# Computed substitution energy and maximum atomic spin moment for point defects in crystals that contain silicon

For 6 point defects in crystals that contain silicon I computed the substitution energy and maximum atomic spin moment with PBE+D3(BJ). The calculations were carried out in VASP 6.6.1, and the table summarizes the results.

```
crystal    crystal structure                      defect  substitution energy (eV)  max. spin moment of an atom (μB)
CrSiTe3                  R-3   P-doped, cell of 30 atoms                      0.69                              3.01
SiPBr                   Ima2  Te-doped, cell of 30 atoms                      1.18                              0.21
SiSeS                   Pban  As-doped, cell of 48 atoms                      1.60                              0.31
SiS2                    Ibam  As-doped, cell of 36 atoms                      2.28                              0.34
Si3N4                 P6_3/m   C-doped, cell of 28 atoms                      3.57                              0.36
MgAl2SiO6              P-3m1  Au-doped, cell of 40 atoms                      8.74                              0.49
```

The substitution energy ranges from 0.69 eV for P-doped CrSiTe3 to 8.74 eV for Au-doped MgAl2SiO6. In this table I find no clear relation between the maximum atomic spin moment and the substitution energy. Each defect is treated as neutral, and atoms exchanged in forming it are referred to the pure elements.